### Computed mean nearest-neighbour distance and density of states near the Fermi level for crystals that contain selenium

This entry records the mean nearest-neighbour distance and density of states near the Fermi level of 8 crystals that contain selenium. The values came from PBE+D3(BJ) calculations run in GPAW.

| crystal | structure | mean nearest-neighbour distance (Å) | DOS within 0.2 eV of the Fermi level (states/eV per atom) |
|---|---|---|---|
| BiSe2 | P6_3/mmc | 2.9315 | 0.781 |
| GaAuSe2 | P3m1 | 2.6170 | 0.367 |
| HfTiPtSe6 | P3m1 | 2.5798 | 0.226 |
| TiMoSe4 | P-6m2 | 2.5391 | 0.228 |
| TaPt2Se2S4 | P-3m1 | 2.4519 | 0.330 |
| TiTeSe | P3m1 | 2.6060 | 0.417 |
| TiSnSe4 | C2/m | 2.5977 | 0.342 |
| NbSbTe2Se2 | P-6m2 | 2.8358 | 0.684 |

The table showed a tendency for the density of states near the Fermi level to be higher in crystals whose mean nearest-neighbour distance was larger. One case ran the other way: HfTiPtSe6, with the larger mean nearest-neighbour distance (2.5798 Å against 2.4519 Å for TaPt2Se2S4), had a density of states near the Fermi level of 0.226 states/eV per atom, lower than the 0.330 states/eV per atom of TaPt2Se2S4. Mean density of states near the Fermi level: 0.303 states/eV per atom for the 4 crystals that contain titanium, 0.540 states/eV per atom for the others. The density of states near the Fermi level was highest for BiSe2 (0.781 states/eV per atom) and lowest for HfTiPtSe6 (0.226 states/eV per atom).